Calculated change in volume per atom and distance to the site's neighbours for point defects in crystals that contain oxygen

The table lists the change in volume per atom and distance to the site's neighbours of 8 point defects in crystals that contain oxygen, as calculated with PET-OMat-S in UPET.

\begin{tabular}{lrrrr}
\hline
crystal & crystal structure & defect & change in volume (\%) & mean distance to neighbours (Å) \\
\hline
IrO2 & P4\_2/mnm & V-doped, cell of 24 atoms & -0.5 & 1.98 \\
GeO2 & rutile & 12.5\% Se & 3.0 & 2.02 \\
ScInO3 & R3c & Sn-doped, cell of 40 atoms & -0.4 & 2.13 \\
ZnO & rock salt & 12.5\% N & 0.0 & 2.14 \\
CaGe2O5 & P-1 & In-doped, cell of 32 atoms & 4.6 & 2.15 \\
CsSbO3 & cubic perovskite & 12.5\% Sn & 0.6 & 2.18 \\
ScAlGa2O6 & R3 & Cd-doped, cell of 40 atoms & 3.1 & 2.27 \\
TaNO & P2\_1/c & 25\% S & 10.5 & 2.45 \\
\hline
\end{tabular}

A distance to the site's neighbours of 2.45 Å is calculated for TaNO with 25% S, the largest value in the table. The smallest, 1.98 Å, belongs to V-doped IrO2. The distance to the site's neighbours mostly increases along with the change in volume per atom. An exception is GeO2 with 12.5% Se: its change in volume per atom is larger than that of ZnO with 12.5% N (3.0 % against 0.0 %), yet its distance to the site's neighbours is smaller (2.02 Å against 2.14 Å).